### Maximum atomic spin moment and gap between filled and empty levels for a set of point defects in crystals that contain aluminium

Listed here are 6 point defects in crystals that contain aluminium together with their maximum atomic spin moment and gap between filled and empty levels, each calculated with r2SCAN+D3(BJ)-ATM in the unnamed plane-wave code. Prior to these calculations, all structures had been relaxed using PBEsol.

| crystal | crystal structure | defect | max. spin moment of an atom (μB) | gap between filled and empty levels (eV) |
|---|---|---|---|---|
| AlGa3O6 | Cm | Ga vacancy (site 1 of 3), cell of 29 atoms | 0.5 | 0.000 |
| TaNbAl2O8 | Cm | Ge-doped, cell of 36 atoms | 0.2 | 0.191 |
| Al4GaAsP4 | R3m | Ga-on-As antisite, cell of 70 atoms | 0.2 | 0.347 |
| AlGaS3 | R3c | S-on-Al antisite, cell of 40 atoms | 0.2 | 0.451 |
| AlGa3SbAs2P | Cm | P interstitial, cell of 33 atoms | 0.2 | 0.462 |
| AlAsN2O | Cc | Hg-doped, cell of 30 atoms | 0.3 | 0.463 |

The gap between filled and empty levels ranges from 0.000 eV for the Ga vacancy in AlGa3O6 to 0.463 eV for Hg-doped AlAsN2O. For these crystals, knowing the gap between filled and empty levels gives little indication of the maximum atomic spin moment. For the 3 entries that contain arsenic, the gap between filled and empty levels averages 0.424 eV. The remaining entries average 0.214 eV.